# A table of crystals that contain zinc and their density and Debye temperature

Below you will find 16 crystals that contain zinc, each with its density and Debye temperature. These numbers were calculated, not measured: the method is PBEsol, and the program is the unnamed code.

| crystal | structure | density (g/cm³) | elastic Debye temperature (K) |
|---|---|---|---|
| Ca3ZnO4 | P4/mmm | 4.10 | 613.63 |
| Zn2AlAgSeS3 | Cm | 4.42 | 299.74 |
| Zn5Cd2S7 | R3m | 4.45 | 302.34 |
| Mg2ZnCdO4 | P3m1 | 4.69 | 387.97 |
| ZnIn2S4 | spinel | 4.74 | 305.82 |
| Zn2Cd4SeS5 | P3m1 | 4.86 | 237.89 |
| Zn3TeSeS | P3m1 | 5.22 | 270.05 |
| TiZn2Ni2SiO8 | Imm2 | 5.41 | 544.43 |
| Zn6TeSe5 | P3m1 | 5.44 | 260.35 |
| Zn4SiSnO8 | F-43m | 5.99 | 429.54 |
| ZnCdHgSe3 | Imm2 | 6.47 | 187.52 |
| Zn4Te2SeS | P2/m | 6.59 | 274.14 |
| ZnAu2SiSe2S2 | C2 | 6.81 | 200.25 |
| ZnHgSe2 | Cm | 6.92 | 189.57 |
| Zn2HgO3 | R-3m | 8.79 | 236.46 |
| ZnGaAu | half-Heusler | 10.12 | 131.34 |

Crystals with a higher density mostly have a lower Debye temperature. Here is one case that does not fit: the density is 5.41 g/cm³ for TiZn2Ni2SiO8 and 4.42 g/cm³ for Zn2AlAgSeS3, while the Debye temperature is 544.43 K for TiZn2Ni2SiO8 and 299.74 K for Zn2AlAgSeS3, so TiZn2Ni2SiO8 has the higher Debye temperature of the two. A further exception shows up when we compare Zn4SiSnO8 with Zn2Cd4SeS5. Even though Zn4SiSnO8 has the higher density of the two (5.99 g/cm³ versus 4.86 g/cm³), the Debye temperature of Zn4SiSnO8 is higher, with 429.54 K while Zn2Cd4SeS5 reaches 237.89 K. The density is almost equal for TiZn2Ni2SiO8 (5.41 g/cm³) and Zn6TeSe5 (5.44 g/cm³). Their Debye temperature, however, differs clearly, with 544.43 K for TiZn2Ni2SiO8 and 260.35 K for Zn6TeSe5.